For 10 crystals of space group I-42m, the effective hole mass and band gap were obtained from PBE calculations carried out with VASP 6.6.1, and the results are collected in the following table.

| crystal | hole mass (mₑ) | band gap (eV) |
|---|---|---|
| In2TlSbS4 | 0.5 | 0.7 |
| Zr2HfTiS8 | 0.6 | 0.7 |
| ZnIn2Se4 | 0.3 | 0.8 |
| Mg2ZnCdS4 | 0.5 | 2.3 |
| SrLi2SnS4 | 0.9 | 2.5 |
| Zr2HfTiO8 | 1.7 | 3.4 |
| SrZr2PbO6 | 1.9 | 3.4 |
| KLaZr2O6 | 1.4 | 3.6 |
| SrCaZr2O6 | 1.1 | 3.8 |
| Zr2HfSiO8 | 2.1 | 4.0 |

A larger effective hole mass is usually accompanied by a larger band gap in this table. Not every crystal fits. SrZr2PbO6 has a larger effective hole mass than SrCaZr2O6 (1.9 mₑ against 1.1 mₑ), but a smaller band gap (3.4 eV against 3.8 eV). The 5 crystals that contain oxygen have a mean band gap of 3.6 eV, compared with 1.4 eV for the others.